This table collects calculated formation energy and minimum direct gap for 13 crystals that contain tin. The calculations were carried out in the unnamed code with PBE. The mean atomic mass in the table is not a calculated result, as it follows directly from the chemical formula.

```
crystal,formation energy (eV/atom),mean atomic mass (u),minimum direct gap (eV)
Si4GeSn (P3m1),0.110,51,0.23
Sn4PbTe4Se (I4mm),-0.325,127,0.24
SnC (wurtzite),0.750,65,0.80
Cs2SnPbI6 (P4/mmm),-1.097,135,0.87
MgZnSn4O10 (Amm2),-1.682,45,1.43
SiGe2Sn3C6 (Cm),0.558,50,1.53
SrSnO3 (Cmcm),-2.148,51,2.18
MgSiSnO5 (Amm2),-2.121,31,2.46
HfSnO4 (R-3m),-2.358,60,2.74
ZrHf2SnO8 (R3m),-2.858,58,2.99
BaSrHfSnO6 (Pmmm),-2.747,62,3.29
Hf2SiSnO8 (I-4m2),-2.686,53,3.37
SnF2 (P4_12_12),-2.267,52,3.88
```

- In most cases a higher formation energy goes with a smaller minimum direct gap.
- One exception concerns SnF2 and ZrHf2SnO8. The formation energy is higher for SnF2 (-2.267 eV/atom) than for ZrHf2SnO8 (-2.858 eV/atom), while the minimum direct gap of SnF2, at 3.88 eV, is larger than that of ZrHf2SnO8, at 2.99 eV.
- Of the crystals in the table, SnF2 has the largest minimum direct gap (3.88 eV) and Si4GeSn has the smallest minimum direct gap (0.23 eV).
- Averaged over the 4 crystals that contain hafnium, the minimum direct gap is 3.10 eV, compared with 1.51 eV for the rest.